## Table of distance to the site's neighbours and change in volume per atom for a set of point defects in crystals that contain tellurium

The table below lists the distance to the site's neighbours and change in volume per atom of 20 point defects in crystals that contain tellurium, as calculated with PBEsol in GPAW 26.7.0.

```
crystal       crystal structure                                               defect  mean distance to neighbours (Å)  change in volume (%)
BaTe2                    I4/mcm                                             12.5% Cs                             3.70                   1.8
ZnCuAgSnTe4                 I-4                           Bi-doped, cell of 32 atoms                             2.97                   0.7
CdPbTeSe                    R3m                           As-doped, cell of 28 atoms                             2.88                  -0.8
GeTe                        R3m                           Al-doped, cell of 32 atoms                             2.83                  -1.0
GeSn3Te4                     Cm  6.25% As, +1.2% biaxial strain in the (10-10) plane                             2.95                  -1.0
Zn4Cd4Te5Se3                 Pm                                             12.5% Ga                             2.71                  -0.1
ZnCd2Te2S                  P3m1                           Ga-doped, cell of 24 atoms                             2.70                   1.6
Li2Te              antifluorite                                             12.5% As                             2.66                  -2.5
MgZn2Cd3Te6                P3m1                           Bi-doped, cell of 36 atoms                             2.81                   0.3
Ti4TeS3                   P-6m2                                                25% W                             2.43                  -1.0
Be3Te2S                      Cc                           Li-doped, cell of 36 atoms                             2.24                   1.1
Cd3Te2Se                   Imm2                                               25% Sb                             2.75                  -0.7
TeSe5                        P1                                               10% Sb                             2.72                   0.5
HfTeF2                   P4/mmm                           Bi-doped, cell of 32 atoms                             2.28                   3.8
CdHg2Te2Se                 P3m1                           Sb-doped, cell of 24 atoms                             2.73                   1.0
CdSiTeC                     R3m                           In-doped, cell of 28 atoms                             2.22                   0.2
Sn4Pb2Te3Se3               P2/m                           Ga-doped, cell of 24 atoms                             3.02                  -2.2
SnPb3Te4                    R3m                           Li-doped, cell of 32 atoms                             3.18                  -1.1
Cd3TeSe2                 P6_3mc                           Sb-doped, cell of 36 atoms                             2.81                   1.7
MnTl2GeTe4                I-42m                           Al-doped, cell of 32 atoms                             2.64                  -1.3
```

The largest change in volume per atom in the table belongs to Bi-doped HfTeF2 (3.8 %), the smallest to Li2Te with 12.5% As (-2.5 %). For these crystals, change in volume per atom and distance to the site's neighbours appear to vary independently of each other. For the 3 entries that contain lead, the mean change in volume per atom amounts to -1.4 %, as against 0.3 % for the remainder.